### Distance to the site's neighbours, maximum gap near the Fermi level and change in volume per atom computed for point defects in crystals that contain selenium

Listed below are the distance to the site's neighbours, maximum gap near the Fermi level and change in volume per atom of 10 point defects in crystals that contain selenium. All values were calculated with PBE using GPAW.

\begin{tabular}{lrrrrr}
\hline
crystal & crystal structure & defect & mean distance to neighbours (Å) & max. gap near the Fermi level (eV) & change in volume (\%) \\
\hline
Te2Se & C2 & I-doped, cell of 27 atoms & 3.22 & 0.210 & -1.060 \\
GeSn2Te2Se & Cm & 12.5\% I & 3.20 & 0.254 & 1.167 \\
ZnCd3Se4 & P-43m & Au-doped, cell of 32 atoms & 2.62 & 0.310 & 0.759 \\
GaCuSeS & I2\_12\_12\_1 & Zn-doped, cell of 32 atoms & 2.41 & 0.395 & -0.263 \\
GeSnTeSe & R3m & I-doped, cell of 28 atoms & 3.13 & 0.452 & 0.772 \\
ZnCdSe2 & P3m1 & I-doped, cell of 36 atoms & 2.96 & 0.618 & 2.657 \\
ZnCd2SeS2 & Imm2 & 10\% In & 2.57 & 0.748 & 1.328 \\
ZnCdSeS & Pmm2 & 25\% Al, +2\% biaxial strain in the (010) plane & 2.42 & 0.843 & 1.004 \\
KNaSe & Pnma & 25\% Cd & 2.97 & 0.988 & 2.208 \\
KNaLi2Se2 & P4mm & Br-doped, cell of 24 atoms & 2.74 & 1.861 & 6.189 \\
\hline
\end{tabular}

The largest maximum gap near the Fermi level in the table is found for Br-doped KNaLi2Se2 (1.861 eV), the smallest for I-doped Te2Se (0.210 eV). Where the maximum gap near the Fermi level is larger, the change in volume per atom is usually larger too. An exception is Zn-doped GaCuSeS: its maximum gap near the Fermi level is larger than that of GeSn2Te2Se with 12.5% I (0.395 eV against 0.254 eV), yet its change in volume per atom is smaller (-0.263 % against 1.167 %). A mean maximum gap near the Fermi level of 0.305 eV is found for the 3 crystals that contain tellurium, compared with 0.823 eV for the rest.